**Densities of states near the Fermi level across a set of crystals of two elements**

Using FLEUR MaX-R8.1 with PBE, the densities of states near the Fermi level were calculated for 10 crystals of two elements. The table below shows what came out. The atomic positions and cell shapes come from an earlier relaxation with PBEsol. We should keep in mind that the mean atomic mass is not a calculated result. It is simply read off from the formula.

| crystal | structure | DOS within 0.2 eV of the Fermi level (states/eV per atom) | mean atomic mass (u) |
|---|---|---|---|
| TiW2 | I4/mmm | 0.94 | 138.5 |
| Nb3Os | Pm-3n | 0.66 | 117.2 |
| LiHg | R-3m | 0.32 | 103.8 |
| In3Cu | R-3m | 0.37 | 102.0 |
| CaCd2 | Imma | 0.62 | 88.3 |
| Ga3Ag2 | P-3m1 | 0.39 | 85.0 |
| NaAg2 | P6/mmm | 0.26 | 79.6 |
| TiAg | I4_1/amd | 0.93 | 77.9 |
| CeN | rock salt | 1.20 | 77.1 |
| Mg3Au | P6_3/mmc | 0.29 | 67.5 |

It is natural to ask whether the density of states near the Fermi level and the mean atomic mass are linked. For the crystals in this table, there is no clear sign that they are.